This entry records the density and volume per atom of 14 crystals that contain indium. The values came from PBEsol calculations run in the unnamed plane-wave code. The mean atomic mass in the table was not calculated in these runs. It follows from the formula.

| crystal | structure | mean atomic mass (u) | density (g/cm³) | volume per atom (Å³) |
|---|---|---|---|---|
| InSbTe4 | Cmmm | 124.50 | 5.94 | 34.78 |
| In2Au3Sb5 | R3m | 142.94 | 7.72 | 30.73 |
| GaIn5As6 | P31m | 91.11 | 5.56 | 27.20 |
| GaInAsP | P-4m2 | 72.61 | 5.04 | 23.95 |
| In3Au2 | C2/m | 147.68 | 10.71 | 22.91 |
| Al3In2P5 | Imm2 | 46.55 | 3.47 | 22.26 |
| InAuPdSn | P3m1 | 134.23 | 10.71 | 20.81 |
| NaInS2 | R-3m | 50.48 | 4.04 | 20.73 |
| Ga3In5Pt4 | P-43m | 130.30 | 10.79 | 20.05 |
| ScAlInBP4 | Cm | 40.18 | 3.69 | 18.07 |
| AlGa2In3N6 | P3m1 | 49.58 | 6.22 | 13.23 |
| YScGaInN4 | R-3m | 46.80 | 6.56 | 11.84 |
| Sc2GaInN4 | P2_1/m | 41.31 | 6.18 | 11.10 |
| Ga2InBN4 | P3m1 | 40.14 | 6.08 | 10.95 |

A higher mean atomic mass tended to go with a larger volume per atom in this table. One case ran the other way: In3Au2, with the higher mean atomic mass (147.68 u against 124.50 u for InSbTe4), had a volume per atom of 22.91 Å³, smaller than the 34.78 Å³ of InSbTe4. Another exception was found for InAuPdSn and GaIn5As6. InAuPdSn showed a higher mean atomic mass than GaIn5As6, 134.23 u against 91.11 u, while its volume per atom was smaller, 20.81 Å³ against 27.20 Å³. Al3In2P5 and YScGaInN4 had nearly the same mean atomic mass (46.55 u and 46.80 u) but clearly different values of volume per atom (22.26 Å³ and 11.84 Å³). Of the crystals in the table, InSbTe4 had the largest volume per atom (34.78 Å³) and Ga2InBN4 the smallest volume per atom (10.95 Å³). The mean volume per atom was 11.78 Å³ among the 4 crystals that contain nitrogen and 24.15 Å³ among the rest. Not all of these crystals have necessarily been made. Some exist only on paper, and the calculations did not decide the question.